### Minimum direct gaps for a set of crystals of space group Immm

With PBEsol in VASP 6.6.1, the minimum direct gaps were calculated for 8 crystals of space group Immm. The table collects the results. The geometries come from an earlier relaxation with PBE. Unlike the other columns, the mean atomic mass was not calculated but taken from the formula.

```
crystal   mean atomic mass (u)  minimum direct gap (eV)
Pb3Se2S                    135                      0.3
Pb3TeSe2                   151                      0.4
YIn2N3                      60                      0.5
Lu2YN3                      80                      0.6
Sc4InN5                     36                      0.7
Sc3Al2N5                    26                      1.0
Li2PdO2                     30                      1.6
Mg2ZnO3                     27                      3.2
```

At the top end of the minimum direct gap range stands Mg2ZnO3 with 3.2 eV. The bottom end is Pb3Se2S with 0.3 eV. Sorting by mean atomic mass brings out a trend: the minimum direct gap is mostly smaller where the mean atomic mass is higher, even if not in every case. For Pb3TeSe2 and Pb3Se2S the tendency is reversed: mean atomic mass 151 u against 135 u, minimum direct gap 0.4 eV against 0.3 eV, so Pb3TeSe2 has the higher mean atomic mass but the larger minimum direct gap.